# Calculated effective hole mass and formation energy of crystals that contain tin

For 14 crystals that contain tin, the effective hole mass and formation energy below were calculated with r2SCAN using VASP 6.6.1.

| crystal | structure | hole mass (mₑ) | formation energy (eV/atom) |
|---|---|---|---|
| Zn2SiSnSb4 | I-4 | 0.1 | -0.06 |
| MgIn2SnAs4 | Aem2 | 0.1 | -0.40 |
| Si4Ge5Sn | Cm | 0.1 | 0.04 |
| Si3Sn2C | P321 | 0.4 | 0.23 |
| Ge5SnTeSe5 | P3m1 | 0.5 | -0.18 |
| ZrHf2SnSe8 | I-42m | 0.5 | -1.05 |
| HfSnC2 | P-4m2 | 0.6 | 0.15 |
| Zr3HfSn4S16 | P2/m | 0.7 | -1.09 |
| CaSnN2 | R-3m | 0.8 | 0.00 |
| HfSnO4 | Cmmm | 1.7 | -2.89 |
| HfSnO4 | P-4m2 | 1.7 | -2.83 |
| Ti2SiSnO8 | Imm2 | 1.7 | -2.80 |
| Hf2SiSnO8 | Immm | 2.0 | -3.05 |
| SnSiO4 | P2_1 | 4.6 | -2.22 |

The 5 crystals that contain oxygen have a mean effective hole mass of 2.3 mₑ, the others one of 0.4 mₑ. Effective hole mass and formation energy tend to run opposite ways: a larger effective hole mass mostly means a lower formation energy. The tendency fails for HfSnC2 compared with MgIn2SnAs4: effective hole mass 0.6 mₑ against 0.1 mₑ, yet formation energy 0.15 eV/atom against -0.40 eV/atom, so its formation energy is higher despite its larger effective hole mass. Likewise, the effective hole mass of CaSnN2 is larger than that of ZrHf2SnSe8 (0.8 mₑ against 0.5 mₑ), while its formation energy is higher (0.00 eV/atom against -1.05 eV/atom).